### Computed density and band gap for crystals that contain oxygen

We calculated the density and band gap of 6 crystals that contain oxygen with PBE in VASP. The table collects the results.

\begin{tabular}{lrr}
\hline
crystal & density (g/cm³) & band gap (eV) \\
\hline
TiWO5 (Pmc2\_1) & 4.461 & 2.26 \\
Sr2TiTaO6 (P4/mmm) & 6.428 & 0.00 \\
TiTaO4 (Cmmm) & 7.072 & 0.00 \\
ZnCdO2 (R3m) & 5.963 & 0.00 \\
Cr2NiO4 (Imma) & 5.227 & 0.00 \\
PtSO (Cmmm) & 9.104 & 0.00 \\
\hline
\end{tabular}

As a tendency, a lower density is found together with a larger band gap.

Band gaps from PBE typically fall below measured values. With PBE, volumes usually come out slightly too large and densities slightly too low.